# Table of electron affinity and band gap for films that contain aluminium

This section collects electron affinity and band gap for 6 films that contain aluminium. All values are my own PBE+D3(BJ) results from Quantum ESPRESSO. Before these calculations, I relaxed all structures with r2SCAN.

\begin{tabular}{lrrrr}
\hline
crystal & crystal structure & film & electron affinity (eV) & band gap (eV) \\
\hline
AlIn2P2N(11-20) & P3m1 & 7.7 Å & 4.39 & 0.94 \\
Al7Sb2As5(110) & – & 14 Å, Sb at the surface & 4.35 & 0.38 \\
AlN(110) & zinc blende & 6.2 Å & 3.15 & 2.52 \\
Al7As5P2(110) & – & 14 Å, P at the surface & 4.50 & 0.85 \\
Al2PN(11-20) & P3m1 & 7.0 Å & 3.73 & 1.54 \\
AlAs(110) & – & 14 Å, As at the surface & 4.41 & 0.88 \\
\hline
\end{tabular}

Of all entries, Al7As5P2(110) shows the largest electron affinity (4.50 eV) and AlN(110) the smallest (3.15 eV). Crystals with a larger band gap mostly have a smaller electron affinity. AlAs(110) and Al7Sb2As5(110) go against this: AlAs(110) has the larger band gap of the two (0.88 eV against 0.38 eV), yet its electron affinity is larger (4.41 eV against 4.35 eV). Among the 3 entries that contain nitrogen, the electron affinity averages 3.76 eV. The remaining crystals average 4.42 eV.